**Computed values of distance to the site's neighbours, change in volume per atom and gap between filled and empty levels for bismuth-doped crystals that contain oxygen**

This table contains 13 bismuth-doped crystals that contain oxygen together with their distance to the site's neighbours, change in volume per atom and gap between filled and empty levels. None of the values were taken from elsewhere, since I calculated all of them with r2SCAN+D3(BJ)-ATM in the unnamed code.

\begin{tabular}{lrrrrr}
\hline
crystal & crystal structure & defect & mean distance to neighbours (Å) & change in volume (\%) & gap between filled and empty levels (eV) \\
\hline
TiO2 & I4\_1/amd & Bi-doped, cell of 30 atoms & 2.150 & 4.825 & 0.268 \\
Ba3In2SeO5 & P4/mmm & Bi-doped, cell of 44 atoms & 3.904 & 1.783 & 0.000 \\
ZrO2 & P2\_1/c & Bi-doped, cell of 48 atoms & 2.263 & 1.240 & 0.347 \\
ZrGeO4 & P4/nbm & Bi-doped, cell of 24 atoms & 2.090 & 5.580 & 0.239 \\
ZrSiO4 & I4\_1/amd & Bi-doped, cell of 48 atoms & 2.028 & 3.718 & 0.736 \\
ScVO4 & I4\_1/a & Bi-doped, cell of 24 atoms & 1.997 & 4.036 & 2.310 \\
ScTaO4 & P2/c & Bi-doped, cell of 24 atoms & 2.096 & 1.965 & 2.765 \\
CdSnO3 & Pnma & Bi-doped, cell of 40 atoms & 2.178 & 2.061 & 0.000 \\
Ca3SiO & Imma & Bi-doped, cell of 40 atoms & 3.399 & 0.809 & 0.000 \\
HgO & Pnma & Bi-doped, cell of 32 atoms & 2.273 & -0.239 & 0.000 \\
Ca3SnO & Pm-3m & Bi-doped, cell of 40 atoms & 3.433 & 0.026 & 0.000 \\
HfO2 & P4\_2/nmc & Bi-doped, cell of 48 atoms & 2.173 & 1.510 & 0.395 \\
Mg2GeO4 & spinel & Bi-doped, cell of 56 atoms & 2.088 & 2.878 & 0.565 \\
\hline
\end{tabular}

When I compared the gap between filled and empty levels with the distance to the site's neighbours, a larger gap between filled and empty levels was most of the time linked to a smaller distance to the site's neighbours. For Bi-doped HfO2 and Bi-doped ZrGeO4, the relation is reversed. The gap between filled and empty levels of Bi-doped HfO2 is larger (0.395 eV against 0.239 eV), but its distance to the site's neighbours is larger (2.173 Å against 2.090 Å).